### Density, mean nearest-neighbour distance and band gap of crystals of four elements

Calculations with PBE+U in SIESTA 5.4.2 give the density, mean nearest-neighbour distance and band gap for the 12 crystals of four elements in the table below. The mean atomic mass is fixed by the composition, so it is given here without any calculation.

| crystal | structure | density (g/cm³) | mean atomic mass (u) | mean nearest-neighbour distance (Å) | band gap (eV) |
|---|---|---|---|---|---|
| LiInW2O8 | P2 | 7.0 | 51.45 | 1.903 | 2.781 |
| ZrHf2TiS8 | I-4 | 5.1 | 62.71 | 2.451 | 0.922 |
| BaSrTi2O6 | Fm-3m | 5.4 | 41.67 | 2.170 | 2.151 |
| MgTi2CdO6 | R3 | 4.8 | 32.84 | 1.967 | 3.057 |
| TaVP2O10 | Cm | 4.3 | 32.42 | 1.587 | 1.911 |
| BaTi2PbO6 | Pmm2 | 6.8 | 53.63 | 2.113 | 2.139 |
| ZrTi3S6O2 | Amm2 | 3.4 | 38.27 | 2.202 | 0.238 |
| AlCuW2O8 | P2 | 7.5 | 48.85 | 1.888 | 1.111 |
| Cs2CuBiF6 | P4/mmm | 5.1 | 65.23 | 2.424 | 0.493 |
| ZrTi3S2O6 | C2/m | 4.1 | 32.91 | 2.068 | 0.376 |
| ZrTi2Pb3O9 | Cmm2 | 7.7 | 63.50 | 2.075 | 2.558 |
| Li2NbVO6 | R-3 | 4.1 | 25.37 | 1.930 | 1.493 |

The density is highest for ZrTi2Pb3O9, at 7.7 g/cm³, and lowest for ZrTi3S6O2, at 3.4 g/cm³. As a rule of thumb, a higher mean atomic mass goes with a higher density in this table, with some exceptions. One exception: Cs2CuBiF6 has a higher mean atomic mass than AlCuW2O8 (65.23 u against 48.85 u), while its density is lower (5.1 g/cm³ against 7.5 g/cm³). Density is mean atomic mass over volume per atom. In Cs2CuBiF6 the atoms are heavier than in AlCuW2O8, but they are also spread out more, 21.2 Å³ versus 10.9 Å³ per atom, and that is what makes Cs2CuBiF6 the less dense crystal. The mean density is 4.2 g/cm³ for the 3 crystals that contain sulfur and 5.9 g/cm³ for all the others. Although ZrHf2TiS8 and ZrTi2Pb3O9 are nearly equal in mean atomic mass, at 62.71 u and 63.50 u, they differ clearly in density, at 5.1 g/cm³ and 7.7 g/cm³. Keep in mind that such calculations cannot show whether every one of these crystals can be made, and some are known only on paper.